Computed degree of spin polarisation near the Fermi level, net spin moment per atom and density of states near the Fermi level in crystals of three elements

For 6 crystals of three elements I calculated the degree of spin polarisation near the Fermi level, net spin moment per atom and density of states near the Fermi level with r2SCAN, using VASP, and the following table sets out the results. For the structures I relied on a prior relaxation with PBE, a separate method from the one behind these numbers. Unlike the other values, the mean atomic mass follows from the chemical formula and not from the calculations.

| crystal | degree of spin polarisation (%) | net moment per atom (μB) | DOS within 0.2 eV of the Fermi level (states/eV per atom) | mean atomic mass (u) |
|---|---|---|---|---|
| Fe2Pd3Pt2 (I4/mmm) | 53 | 1.11 | 1.01 | 117.3 |
| FeNiIr2 (P4/mmm) | 45 | 1.05 | 0.86 | 124.7 |
| MnFe2Co2 (Fmmm) | 29 | 2.39 | 0.74 | 56.9 |
| Ni2WSb (Heusler) | 28 | 0.37 | 0.69 | 105.7 |
| Mn2PdPt (P4/mmm) | 32 | 2.29 | 0.45 | 102.8 |
| Ti4CrN5 (R-3m) | 9 | 0.22 | 0.39 | 31.3 |

Where the degree of spin polarisation near the Fermi level is higher, the density of states near the Fermi level is mostly higher as well. Not every pair fits. For Mn2PdPt and MnFe2Co2 the degree of spin polarisation near the Fermi level is 32 % and 29 %, the density of states near the Fermi level 0.45 states/eV per atom and 0.74 states/eV per atom, so Mn2PdPt has the lower density of states near the Fermi level in spite of its higher degree of spin polarisation near the Fermi level. If we sort the table by degree of spin polarisation near the Fermi level, Ti4CrN5 comes at one end with 9 % and Fe2Pd3Pt2 at the other with 53 %.